Crystals that contain selenium: mean nearest-neighbour distance and maximum zone-centre phonon frequency without LO shift

The following table holds calculated mean nearest-neighbour distance and maximum zone-centre phonon frequency without LO shift for 12 crystals that contain selenium. We run all calculations with PET-MAD-S 1.6 in UPET 0.3.1.

```
crystal              mean nearest-neighbour distance (Å)  max. phonon at Γ, no LO shift (cm⁻¹)
InAuSe2 (R3m)                                     2.7924                                161.84
ZnPbSe2 (R-3m)                                    2.7950                                171.48
Hg3TeSe2 (P3m1)                                   2.7054                                172.43
SnPb2Se2S (P3m1)                                  3.0124                                189.19
Ca2TeSe (R3m)                                     2.8997                                224.39
Hg5Se4S (R3m)                                     2.6497                                239.37
ZnCu2GeSe4 (I-42m)                                2.4091                                248.21
ScPb2PSe6 (Fm-3m)                                 2.6576                                250.89
ReWMoSe9 (P3m1)                                   2.2984                                307.33
Mg4Hg2Te3Se3 (P3m1)                               2.6644                                312.76
Ga2In2SeS3 (Pm)                                   2.4473                                364.90
MgZn4SeS4 (R3m)                                   2.3574                                391.93
```

Most crystals that have a higher maximum zone-centre phonon frequency without LO shift show a smaller mean nearest-neighbour distance. One departure is seen for SnPb2Se2S, whose maximum zone-centre phonon frequency without LO shift of 189.19 cm⁻¹ is higher than the 161.84 cm⁻¹ of InAuSe2, while its mean nearest-neighbour distance of 3.0124 Å is larger than the 2.7924 Å of InAuSe2. The table places SnPb2Se2S at one end of the mean nearest-neighbour distance range, with 3.0124 Å, and ReWMoSe9 at the other, with 2.2984 Å.